For 11 crystals that contain tin, the band gaps were calculated with VASP at the r2SCAN level. The results are given in the table. The calculations were based on structures relaxed in advance with rev-vdW-DF2. The column for the mean atomic mass is given by the formula and does not depend on the calculations.

| crystal | structure | band gap (eV) | mean atomic mass (u) |
|---|---|---|---|
| CaCdSnO3 | P4mm | 0.351 | 53.2 |
| ZnCuSn2O4 | P4mm | 0.000 | 53.8 |
| ZnGe2Sn3O6 | P4mm | 1.517 | 55.2 |
| TiSn4Se2S8 | P3m1 | 0.388 | 62.5 |
| VSnSe2S2 | P-3m1 | 0.000 | 65.3 |
| SnO | Cmce | 1.608 | 67.4 |
| TaSn2BiO6 | Pmm2 | 1.931 | 72.3 |
| CdSnS2 | R3m | 0.943 | 73.8 |
| TaSiSnC | P3m1 | 0.000 | 84.9 |
| Ta4Ge3Sn4C5 | P3m1 | 0.000 | 92.3 |
| PtSnSe4 | P2_1/m | 0.397 | 104.9 |

From the values obtained, no clear connection between the mean atomic mass and the band gap is found.